**Computed transverse speed of sound and product of resistivity and mean free path, crystals of two elements**

VASP was used with PBE to calculate the transverse speed of sound and product of resistivity and mean free path of the 7 crystals of two elements tabulated below. Mean atomic masses are included for reference and are derived from the formulae, not from the calculations.

| crystal | transverse speed of sound (km/s) | resistivity × mean free path (×10⁻¹⁶ Ω m²) | mean atomic mass (u) |
|---|---|---|---|
| Ni3Si (Cu3Au type) | 3.7 | 25.116 | 51.04 |
| Co2Cu (CdI2 type) | 3.0 | 7.734 | 60.47 |
| FeIr3 (Cu3Au type) | 2.9 | 6.295 | 158.13 |
| InPd (CsCl type) | 1.7 | 8.974 | 110.62 |
| PtSn2 (fluorite) | 1.5 | 13.946 | 144.17 |
| YTl3 (Cu3Au type) | 1.2 | 11.912 | 175.51 |
| TlBi2 (P6/mmm) | 1.1 | 10.982 | 207.45 |

The highest transverse speed of sound in the table belongs to Ni3Si (3.7 km/s), and the lowest to TlBi2 (1.1 km/s). Crystals with a higher transverse speed of sound generally have a lower mean atomic mass, although the pattern is not without exceptions. One counter-example is FeIr3, whose transverse speed of sound of 2.9 km/s is higher than the 1.7 km/s of InPd. Even so, its mean atomic mass is higher, at 158.13 u compared with 110.62 u.